Listed below are 11 crystals that contain carbon together with their density of states near the Fermi level, mean nearest-neighbour distance and density. These values were obtained from r2SCAN calculations in VASP. The mean atomic mass is not a calculated result. It follows directly from the chemical formula.

| crystal | DOS within 0.2 eV of the Fermi level (states/eV per atom) | mean atomic mass (u) | mean nearest-neighbour distance (Å) | density (g/cm³) |
|---|---|---|---|---|
| Zr6AlSnC2 (Fm-3m) | 0.565 | 71.7 | 2.458 | 6.4 |
| Mo2SiC (R-3m) | 0.695 | 58.0 | 2.259 | 7.5 |
| TaNb2CN2 (Cm) | 0.451 | 67.8 | 2.232 | 10.1 |
| TaW3C2N2 (Cm) | 0.211 | 98.1 | 2.191 | 15.5 |
| Nb2Mo2CN3 (P3m1) | 0.366 | 54.0 | 2.181 | 8.4 |
| RuWC (R3m) | 0.578 | 99.0 | 2.117 | 14.1 |
| Hf2V2CN3 (C2/m) | 0.494 | 64.1 | 2.077 | 10.2 |
| NbSi3Ge2C2 (Amm2) | 0.302 | 43.3 | 2.043 | 4.6 |
| Zn2C (P4_2/mnm) | 0.082 | 47.6 | 2.024 | 6.3 |
| VRuCN (P6_3mc) | 0.645 | 44.5 | 1.993 | 7.7 |
| TaSiC2 (R3m) | 0.361 | 58.3 | 1.961 | 7.9 |

A tendency is apparent: where the density is higher, the mean atomic mass is usually higher as well. One exception is Nb2Mo2CN3, compared with Zr6AlSnC2. Although the density of Nb2Mo2CN3 is higher (8.4 g/cm³ against 6.4 g/cm³), its mean atomic mass (54.0 u) is lower than that of Zr6AlSnC2 (71.7 u). Density is mean atomic mass over volume per atom, so Zr6AlSnC2 can be less dense than Nb2Mo2CN3 while having heavier atoms. Its volume per atom of 18.7 Å³, against 10.6 Å³ for Nb2Mo2CN3, explains the difference. The 3 crystals that contain silicon have a mean density of 6.7 g/cm³, compared with 9.8 g/cm³ for the remaining crystals. At 15.5 g/cm³, the density of TaW3C2N2 is the highest in this set. That of NbSi3Ge2C2, at 4.6 g/cm³, is the lowest.